## Formation energy, density and volume per atom across crystals that contain nickel

For 10 crystals that contain nickel we calculated the formation energy, density and volume per atom with PBEsol in VASP, and the results are gathered in the table below. While the other values are calculated, the mean atomic mass is read off from the composition given by the formula.

\begin{tabular}{lrrrrr}
\hline
crystal & structure & formation energy (eV/atom) & density (g/cm³) & volume per atom (Å³) & mean atomic mass (u) \\
\hline
InNi6CuAu4 & Pmm2 & 0.13 & 12.03 & 15.2 & 110 \\
NiPdPt2Si2 & P-4m2 & -0.67 & 11.69 & 14.5 & 102 \\
Ni4Ag5Sn3 & P3m1 & 0.01 & 10.03 & 15.6 & 94 \\
TmNiP & half-Heusler & -0.79 & 8.57 & 16.7 & 86 \\
FeNiPd & Imm2 & -0.03 & 9.99 & 12.2 & 74 \\
Ni2SiGe3 & Pn-3m & -0.26 & 6.86 & 14.7 & 61 \\
Co2Ni3 & Immm & 0.00 & 9.42 & 10.4 & 59 \\
Fe4CoNi3 & P4mm & 0.02 & 8.84 & 10.8 & 57 \\
CoNi3Si2Ge2 & Pmm2 & -0.39 & 7.59 & 11.9 & 55 \\
TiCoNiSnO6 & R3 & -1.68 & 6.01 & 10.5 & 38 \\
\hline
\end{tabular}

There is a general tendency for the volume per atom to be larger in crystals whose mean atomic mass is higher, with some exceptions. The tendency does not hold for InNi6CuAu4 and TmNiP. Although the mean atomic mass of InNi6CuAu4 is higher (110 u against 86 u), its volume per atom is smaller than that of TmNiP (15.2 Å³ against 16.7 Å³). The largest volume per atom in the table belongs to TmNiP (16.7 Å³), and the smallest to Co2Ni3 (10.4 Å³).